## Crystals that contain tungsten: volume per atom and shortest interatomic distance

The table lists the volume per atom and shortest interatomic distance of 12 crystals that contain tungsten, calculated with PBEsol in the unnamed code.

| crystal | volume per atom (Å³) | shortest distance (Å) |
|---|---|---|
| WTe2 (P4_2/mnm) | 25.94 | 2.659 |
| W2C (P-3m1) | 12.08 | 2.101 |
| WS2 (2H-MoS2 type) | 16.49 | 2.389 |
| WTe2 (Fm-3m) | 23.66 | 2.846 |
| W2C (P-31m) | 12.33 | 2.088 |
| Co7W6 (R-3m) | 12.39 | 2.347 |
| WC (P-6m2) | 10.29 | 2.191 |
| WSe2 (rutile) | 20.88 | 2.476 |
| W2C (Pnnm) | 12.29 | 2.102 |
| LaWN3 (R-3c) | 12.47 | 2.003 |
| LaWN3 (R3c) | 12.64 | 1.897 |
| WSi2 (P6_222) | 13.30 | 2.555 |

The largest shortest interatomic distance belongs to WTe2 (Fm-3m), the smallest to LaWN3 (R3c). Shortest interatomic distance and volume per atom mostly rise together here. Compare WC and LaWN3 (R3c): the shortest interatomic distance is 2.191 Å against 1.897 Å, the volume per atom 10.29 Å³ against 12.64 Å³, so WC combines a larger shortest interatomic distance with a volume per atom that is smaller. The shortest interatomic distance averages 2.120 Å over the 4 crystals that contain carbon and 2.397 Å over all others.